Comparison of gap between filled and empty levels, maximum atomic spin moment, change in volume per atom and distance to the site's neighbours across selenium-doped crystals

Calculations with PBEsol in Quantum ESPRESSO 7.5 were carried out for 17 selenium-doped crystals, and the resulting gap between filled and empty levels, maximum atomic spin moment, change in volume per atom and distance to the site's neighbours are tabulated below.

```
crystal    crystal structure                                                                defect  gap between filled and empty levels (eV)  max. spin moment of an atom (μB)  change in volume (%)  mean distance to neighbours (Å)
Cs4IClF2                P4/m                                            Se-doped, cell of 32 atoms                                       0.1                              0.74                  1.75                             3.66
Cs2IF                 P4/mbm                                            Se-doped, cell of 32 atoms                                       0.6                              0.71                 -1.11                             4.02
BaBrF                 P4/nmm                                            Se-doped, cell of 24 atoms                                       0.2                              0.68                  0.36                             3.37
KBr                CsCl type                                            Se-doped, cell of 32 atoms                                       0.0                              0.64                  0.10                             3.40
CaBr2                   Pnnm                                            Se-doped, cell of 24 atoms                                       0.7                              0.58                 -0.68                             2.90
NaCl               rock salt                                            Se-doped, cell of 54 atoms                                       0.0                              0.58                  0.91                             2.91
PbClF                 P4/nmm                                            Se-doped, cell of 24 atoms                                       0.1                              0.57                  0.73                             3.29
CaF2                fluorite                                            Se-doped, cell of 24 atoms                                       0.0                              0.48                  9.18                             2.63
LiCl                    Immm   Se-doped, +1.6% biaxial strain in the (110) plane, cell of 32 atoms                                       0.2                              0.46                  1.85                             2.65
K2PtI6                P4/mnc                                            Se-doped, cell of 36 atoms                                       0.0                              0.35                 -0.64                             2.44
LiH2BrO                 Cmcm                                            Se-doped, cell of 40 atoms                                       0.0                              0.34                 -0.04                             2.28
CaH12I2O6               P321                                            Se-doped, cell of 42 atoms                                       0.3                              0.33                 -3.22                             2.40
SrHF                   I-4m2  Se-doped, +0.75% biaxial strain in the (001) plane, cell of 24 atoms                                       0.0                              0.32                  5.16                             2.76
TlCl                    Cmcm                                            Se-doped, cell of 24 atoms                                       0.0                              0.32                 -0.59                             3.05
Ba2HF3                   R3m                                            Se-doped, cell of 24 atoms                                       0.0                              0.31                  6.77                             2.94
Si2GeN4               P2_1/m                                            Se-doped, cell of 28 atoms                                       0.1                              0.20                  1.77                             2.41
Si3N4                   P31c                                            Se-doped, cell of 28 atoms                                       0.4                              0.08                  3.95                             2.32
```

The maximum atomic spin moment ranges from 0.08 μB for Se-doped Si3N4 to 0.74 μB for Se-doped Cs4IClF2. If the crystals are compared pairwise, the one with the larger distance to the site's neighbours mostly also has the larger maximum atomic spin moment. The trend does not hold for Se-doped TlCl and Se-doped CaF2: although Se-doped TlCl has the larger distance to the site's neighbours of the two (3.05 Å against 2.63 Å), its maximum atomic spin moment of 0.32 μB is smaller than the 0.48 μB of Se-doped CaF2.